# Calculated band gap, mean nearest-neighbour distance and formation energy for crystals of space group C2

For 9 crystals of space group C2, the table gives the band gap, mean nearest-neighbour distance and formation energy as calculated with r2SCAN using the unnamed plane-wave code.

| crystal | band gap (eV) | mean nearest-neighbour distance (Å) | formation energy (eV/atom) |
|---|---|---|---|
| Si2CO6 | 7.13 | 1.48 | −2.30 |
| TiSi2GeO8 | 4.96 | 1.65 | −2.72 |
| Cd3Cu2Sn3O8 | 0.61 | 1.99 | −1.10 |
| Ti6WMoC2N2 | 0.00 | 2.04 | −0.92 |
| Zn2Sn2As3P | 0.53 | 2.45 | −0.27 |
| Ga4Co6GeSn3 | 0.00 | 2.46 | −0.02 |
| MgZnSi2Sb2As2 | 0.77 | 2.48 | −0.17 |
| Ta2Mo8Si3Ge3 | 0.00 | 2.53 | −0.27 |
| Cu4PdSn | 0.00 | 2.63 | −0.07 |

Crystals that contain oxygen, 3 in number, average 4.23 eV in band gap. The remaining ones average 0.22 eV. The mean nearest-neighbour distance mostly falls as the band gap rises across the table. One exception is MgZnSi2Sb2As2. It has a larger band gap than Ti6WMoC2N2, 0.77 eV against 0.00 eV, but a larger mean nearest-neighbour distance, 2.48 Å against 2.04 Å.